Lattice parameter b and lattice parameter a of crystals of space group C222 that contain phosphorus

This table gives 7 crystals of space group C222 that contain phosphorus and their lattice parameter b and lattice parameter a. All values come from r2SCAN calculations run in the unnamed plane-wave code.

| crystal | b (Å) | a (Å) |
|---|---|---|
| In6SbAsP4 | 18.1309 | 6.0485 |
| In6AsP5 | 17.8165 | 5.9402 |
| Al2Ga4As5P | 16.8995 | 5.6352 |
| Ga2InP3 | 16.7861 | 5.5978 |
| Al5InP6 | 16.6285 | 5.5467 |
| AlGa5P6 | 16.3691 | 5.4567 |
| Al2Ga4P3N3 | 14.6453 | 4.9722 |

If the crystals are ranked by lattice parameter b, the ranking by lattice parameter a is identical. This holds without exception. In6SbAsP4 has the largest lattice parameter a in the table (6.0485 Å). The smallest belongs to Al2Ga4P3N3 (4.9722 Å). The mean lattice parameter a is 5.8746 Å for the 3 crystals that contain arsenic. It is 5.3933 Å for the rest.